Band gap and lattice parameter a of crystals with the wurtzite structure

Here we compare band gap and lattice parameter a for 7 crystals with the wurtzite structure. The values come from calculations with r2SCAN+D3(BJ)-ATM, run in the unnamed plane-wave code.

| crystal | band gap (eV) | a (Å) |
|---|---|---|
| HgSe | 0.0 | 4.3522 |
| SiSn | 0.5 | 4.2240 |
| InP | 1.2 | 4.1536 |
| AlAs | 2.1 | 3.9909 |
| AlP | 2.3 | 3.8535 |
| GaP | 1.8 | 3.8284 |
| BN | 5.7 | 2.5402 |

- Crystals with a larger band gap mostly have a smaller lattice parameter a. The trend is not strict.
- Not every crystal fits. AlAs has a larger band gap than GaP (2.1 eV against 1.8 eV), but a larger lattice parameter a (3.9909 Å against 3.8284 Å).
- In the series AlP 3.8535 Å, GaP 3.8284 Å, InP 4.1536 Å, only one element is replaced, down the same group. The lattice parameter a goes up at some steps and down at others.